The maximum zone-centre phonon frequency without LO shift, Debye temperature, Young's modulus and lattice parameter a of 21 crystals of space group Pmmm that contain iridium are given in the table below. None of these values is measured: each was calculated with PET-OMat-S in UPET.

| crystal | max. phonon at Γ, no LO shift (cm⁻¹) | elastic Debye temperature (K) | Young's modulus (GPa) | a (Å) |
|---|---|---|---|---|
| Co3Ni2IrRu2 | 245.5 | 451.31 | 293.36 | 3.61 |
| AlFeNiIr | 341.3 | 379.66 | 202.90 | 3.45 |
| Fe2Ni2Pt3Ir | 252.3 | 348.00 | 238.25 | 3.82 |
| Ni2CuIr | 247.3 | 380.06 | 230.40 | 2.61 |
| IrRuWMo | 192.1 | 406.51 | 373.91 | 3.86 |
| TiAlCoIr | 359.5 | 396.06 | 210.20 | 3.02 |
| Ti2TaIrO8 | 754.0 | 530.79 | 247.26 | 3.08 |
| TiIrSi2 | 384.7 | 273.22 | 94.61 | 3.53 |
| TaCoRhIr | 217.3 | 436.96 | 402.04 | 3.79 |
| MnFe2Ni5Ir4 | 247.7 | 402.96 | 273.02 | 3.64 |
| TaCoCuIr | 240.0 | 373.00 | 282.12 | 3.56 |
| AlNiCuIr | 356.7 | 357.69 | 186.73 | 3.04 |
| NiPtIr2 | 212.3 | 352.60 | 322.78 | 2.73 |
| PtIrWMo | 180.1 | 391.99 | 397.23 | 3.87 |
| NbVIr2O8 | 733.8 | 482.78 | 226.17 | 3.15 |
| TaCoIrRu | 204.2 | 412.84 | 362.23 | 3.80 |
| Ni2AuIr | 228.0 | 312.11 | 204.42 | 2.73 |
| Ta2AlIr | 317.9 | 315.71 | 224.93 | 2.86 |
| NiIrW2 | 234.0 | 347.50 | 303.07 | 2.74 |
| RhIrWMo | 199.0 | 420.28 | 397.52 | 3.90 |
| AlCuIr | 391.3 | 321.92 | 151.81 | 2.81 |

There is a general tendency for the Young's modulus to be lower where the maximum zone-centre phonon frequency without LO shift is higher. Ti2TaIrO8 goes against this. Its maximum zone-centre phonon frequency without LO shift is higher than that of AlFeNiIr (754.0 cm⁻¹ against 341.3 cm⁻¹), yet its Young's modulus is higher (247.26 GPa against 202.90 GPa).

Taking the 3 crystals that contain titanium on their own gives a mean maximum zone-centre phonon frequency without LO shift of 499.4 cm⁻¹, while the rest of the table averages 280.0 cm⁻¹. Looking at the maximum zone-centre phonon frequency without LO shift, the two ends of the range are Ti2TaIrO8 at 754.0 cm⁻¹ and PtIrWMo at 180.1 cm⁻¹.